### Distance to the site's neighbours and substitution energy of germanium-doped crystals

Calculated values of the distance to the site's neighbours and substitution energy for 12 germanium-doped crystals are collected in the table. The calculations used HSE06 in the unnamed plane-wave code.

| crystal | crystal structure | defect | mean distance to neighbours (Å) | substitution energy (eV) |
|---|---|---|---|---|
| FeSi | CsCl type | Ge-doped, cell of 32 atoms | 2.3780 | 1.481 |
| TiFe4Si3 | P4/mmm | Ge-doped, cell of 32 atoms | 2.3921 | 1.371 |
| InSb | Cmcm | Ge-doped, cell of 24 atoms | 2.9566 | 0.783 |
| TiTa2Si2 | P4/mbm | Ge-doped, cell of 30 atoms | 2.6242 | 0.659 |
| Mg2Pd3Si | R-3m | Ge-doped, cell of 24 atoms | 2.5072 | 0.298 |
| Nb3Si | Pm-3n | Ge-doped, cell of 32 atoms | 2.8732 | 0.205 |
| SrGa2Au2 | Cmme | Ge-doped, cell of 30 atoms | 2.6304 | 0.155 |
| Cu2HgSiTe4 | I-42m | Ge-doped, cell of 40 atoms | 2.6155 | 0.068 |
| Sr4SnO6 | R-3c | Ge-doped, cell of 44 atoms | 1.9577 | -0.178 |
| Nb3Sn | Pm-3n | Ge-doped, cell of 32 atoms | 2.8546 | -0.525 |
| Nb3In | Pm-3n | Ge-doped, cell of 32 atoms | 2.8486 | -1.377 |
| RuO2 | P4_2/mnm | Ge-doped, cell of 24 atoms | 1.9118 | -1.547 |

- For the distance to the site's neighbours, the extremes are Ge-doped InSb at 2.9566 Å and Ge-doped RuO2 at 1.9118 Å.
- In this table, no clear link between the substitution energy and the distance to the site's neighbours can be seen.
- Averaged over the 3 crystals that contain niobium, the distance to the site's neighbours is 2.8588 Å, compared with 2.4415 Å for the rest.

Here the defects are treated as neutral, with their energies given for exchange of atoms with the pure elements.